We calculated the surface energy and work function of 9 films with (100) faces. The method was PBEsol, and the program was VASP.

| crystal | crystal structure | film | surface energy (J/m²) | work function (eV) |
|---|---|---|---|---|
| NiB(100) | Cmcm | 4.3 Å | 2.85 | 4.924 |
| TaNbSb2(100) | Imm2 | 5.5 Å | 1.81 | 4.294 |
| TaNbN2(100) | Imm2 | 4.4 Å | 3.35 | 4.041 |
| LaRhSi3(100) | I4mm | 6.4 Å | 1.36 | 3.964 |
| CaNi2Ge2(100) | I4/mmm | 6.1 Å | 1.35 | 3.894 |
| CaMnFeAs2(100) | I-4m2 | 5.7 Å | 1.41 | 3.757 |
| ScTaB2(100) | Pmn2_1 | 9.4 Å | 2.89 | 3.659 |
| Y2Sc2InN5(100) | C2/m | 19.1 Å | 3.07 | 3.351 |
| Ba2Mn2Se2OF2(100) | I4/mmm | 6.4 Å | 0.70 | 2.905 |

Surface energy and work function show no clear relation in this table. The surface energy of TaNbN2(100) is the highest in this set, at 3.35 J/m². At the other end, Ba2Mn2Se2OF2(100) has a surface energy of 0.70 J/m².